### Calculated values of formation energy and volume per atom across crystals of space group Cm

This data set lists the formation energy and volume per atom of 13 crystals of space group Cm, all calculated with PBE+D3(BJ) in CP2K.

```
crystal      formation energy (eV/atom)  volume per atom (Å³)
GaIn4Sb3As2                       -0.11                 31.42
SiGe3Sn2                           0.08                 26.44
Si3Ge5Sn4                          0.10                 26.11
Ga2In4As3P3                       -0.23                 25.30
Al5SbAs3P                         -0.38                 23.47
As2P5Br3                          -0.10                 22.32
AlInBAs3                          -0.06                 21.04
GaB3Sb2N2                          0.04                 15.04
Zn3Cd2O5                          -1.22                 13.80
InB5PN5                           -0.84                 12.57
Al2Ga3InN6                        -0.77                 11.89
Al4GaInN6                         -1.07                 11.45
Al5InN6                           -1.22                 11.24
```

Splitting the table into the 5 crystals that contain nitrogen and all others gives mean formation energies of -0.77 eV/atom and -0.24 eV/atom, respectively. A higher formation energy mostly goes together with a larger volume per atom in this set, with some exceptions. Set against Ga2In4As3P3, GaB3Sb2N2 breaks the pattern: with 0.04 eV/atom its formation energy is higher than the -0.23 eV/atom of Ga2In4As3P3, but with 15.04 Å³ its volume per atom is smaller than the 25.30 Å³ of Ga2In4As3P3.